Calculated band gaps for crystals that contain bromine

Using HSE06@PBE in GPAW 26.7.0, we computed the band gaps of 10 crystals that contain bromine. The table summarizes these results. Structural relaxation preceded these calculations and used PBE+D3(BJ). The mean atomic mass follows from the composition. It is not an output of the calculations.

```
crystal,band gap (eV),mean atomic mass (u)
TaSbBr8 (P2/m),1.16,94.2
GaAgBr4 (C2/m),2.16,82.9
AuBr (I4_1/amd),2.33,138.4
YTaBr8 (P2),2.74,90.9
Mg4Pb2I11Br (Pm),3.02,110.4
CdHgBr2Cl2 (P2_1/m),3.15,90.6
MgIBr (P3m1),4.18,77.0
ZrHfBr8 (P2),4.21,90.9
MgZnBr4 (P2/m),4.48,68.2
MgBr2 (R-3m),5.58,61.4
```

The band gap reaches its maximum of 5.58 eV for MgBr2. Its minimum, 1.16 eV, belongs to TaSbBr8. We observe an inverse trend between the band gap and the mean atomic mass. Exceptions may occur. An exception appears for Mg4Pb2I11Br and GaAgBr4. Their band gaps are 3.02 eV and 2.16 eV, so the band gap of Mg4Pb2I11Br is larger. Their mean atomic masses are 110.4 u and 82.9 u, so the mean atomic mass of Mg4Pb2I11Br is higher. We separate the 4 crystals that contain magnesium from the rest. Their mean band gap is 4.32 eV, against 2.62 eV for the others.